Crystals that contain rubidium: volume per atom and band gap

This table covers 8 crystals that contain rubidium. For each, it gives the volume per atom and band gap. We calculated them with LDA in VASP.

| crystal | structure | volume per atom (Å³) | band gap (eV) |
|---|---|---|---|
| RbBi | CsCl type | 36.53 | 0.00 |
| Rb3ClO | Pm-3m | 29.44 | 0.27 |
| RbBr | CsCl type | 31.33 | 4.13 |
| Rb2O3 | I-43d | 17.56 | 0.00 |
| Rb3Sr | Fm-3m | 68.85 | 0.00 |
| RbCl | rock salt | 32.50 | 4.80 |
| RbSr3 | Fm-3m | 51.77 | 0.00 |
| RbAuBr3 | cubic perovskite | 28.75 | 0.00 |

We find no clear link between the volume per atom and the band gap here. The smallest volume per atom belongs to Rb2O3 (17.56 Å³). The largest belongs to Rb3Sr (68.85 Å³).